Calculations with PBEsol in the unnamed code gave the maximum shift of a host atom and gap between filled and empty levels of the 19 oxygen vacancies in this table.

| crystal | crystal structure | defect | max. shift of a host atom (Å) | gap between filled and empty levels (eV) |
|---|---|---|---|---|
| SiO2 | Ima2 | O vacancy (site 3 of 3), cell of 47 atoms | 0.39 | 5.25 |
| LiH3C3N3ClO3 | R3m | O vacancy, cell of 27 atoms | 0.20 | 3.25 |
| YScSiO5 | C2 | O vacancy (site 9 of 10), cell of 31 atoms | 0.21 | 2.64 |
| Mg5Zn2O7 | C2/m | O vacancy (next to 4 Mg and 2 Zn), cell of 55 atoms | 0.38 | 2.23 |
| Al4SnO8 | C2/m | O vacancy (next to 4 Al), cell of 38 atoms | 0.24 | 2.04 |
| BaHgO2 | R-3m | O vacancy, cell of 27 atoms | 0.23 | 1.98 |
| Ba2TiSnO6 | Fm-3m | O vacancy, cell of 29 atoms | 0.25 | 1.85 |
| Na3VO4 | I-42m | O vacancy, cell of 31 atoms | 0.20 | 1.62 |
| ZnCdSn2O6 | R3 | O vacancy (4-fold site), cell of 39 atoms | 0.28 | 1.22 |
| Li2MnO3 | C2/m | O vacancy (site 2 of 2), cell of 35 atoms | 0.19 | 1.21 |
| ZrO2 | Pca2_1 | O vacancy (3-fold site), cell of 23 atoms | 0.08 | 0.84 |
| Li3BiO4 | P2/c | O vacancy (5-fold site), cell of 31 atoms | 0.31 | 0.71 |
| TaVAl2O8 | Cm | O vacancy (site 7 of 8), cell of 35 atoms | 0.31 | 0.21 |
| KPd2O3 | R-3m | O vacancy, cell of 23 atoms | 0.16 | 0.05 |
| CaTiO3 | cubic perovskite | O vacancy, cell of 39 atoms | 0.19 | 0.00 |
| MgZnCdO3 | P3m1 | O vacancy (next to 3 Mg and 1 Zn), cell of 35 atoms | 0.30 | 0.00 |
| Zn2CdO3 | P3m1 | O vacancy (site 5 of 6), cell of 47 atoms | 0.33 | 0.00 |
| Cu2PdO4 | I4_1/a | O vacancy, cell of 27 atoms | 0.32 | 0.00 |
| Ga4InCu3O8 | Pmm2 | O vacancy (site 2 of 4), cell of 31 atoms | 0.17 | 0.00 |

Here the maximum shift of a host atom does not follow the gap between filled and empty levels in any clear pattern. Those that contain zinc, 4 in all, average 0.32 Å in maximum shift of a host atom. The remaining crystals average 0.23 Å. Of these, the O vacancy in SiO2 has the largest maximum shift of a host atom (0.39 Å) and the O vacancy in ZrO2 the smallest maximum shift of a host atom (0.08 Å).